This table reports calculated transverse speed of sound and volume per atom for 12 crystals that contain barium. The calculations used SevenNet-0+D3(BJ) in SevenNet 0.13.0.

| crystal | transverse speed of sound (km/s) | volume per atom (Å³) |
|---|---|---|
| Ba2Sr4SnPbO2 (P-4m2) | 1.923 | 29.183 |
| BaHfS3 (cubic perovskite) | 2.485 | 24.481 |
| Ba2LaNbO6 (C2/m) | 2.525 | 16.361 |
| Ba2Hf2S5O (I4/mmm) | 2.629 | 22.677 |
| BaLiH3 (cubic perovskite) | 2.819 | 12.302 |
| BaHfSO2 (P4/mmm) | 3.253 | 17.902 |
| Ba4Zr2HfPbO12 (I4/mmm) | 3.412 | 15.211 |
| Ba2TaAlO6 (Fm-3m) | 3.429 | 12.834 |
| BaSnO3 (cubic perovskite) | 3.474 | 14.408 |
| Ba2TaAlO6 (P4/mmm) | 3.697 | 12.961 |
| Ba2NbAlO6 (Fm-3m) | 3.705 | 12.912 |
| Ba3Zr2HfO9 (P4/mmm) | 3.729 | 14.972 |

Crystals with a larger volume per atom tend to have a lower transverse speed of sound. Ba3Zr2HfO9 and BaLiH3 depart from this tendency. Ba3Zr2HfO9 has the larger volume per atom (14.972 Å³ against 12.302 Å³), yet its transverse speed of sound (3.729 km/s) is higher than that of BaLiH3 (2.819 km/s). The 3 crystals that contain sulfur have a mean volume per atom of 21.687 Å³, the others one of 15.683 Å³. With 29.183 Å³, Ba2Sr4SnPbO2 shows the largest volume per atom of the crystals listed, whereas BaLiH3 shows the smallest volume per atom, 12.302 Å³.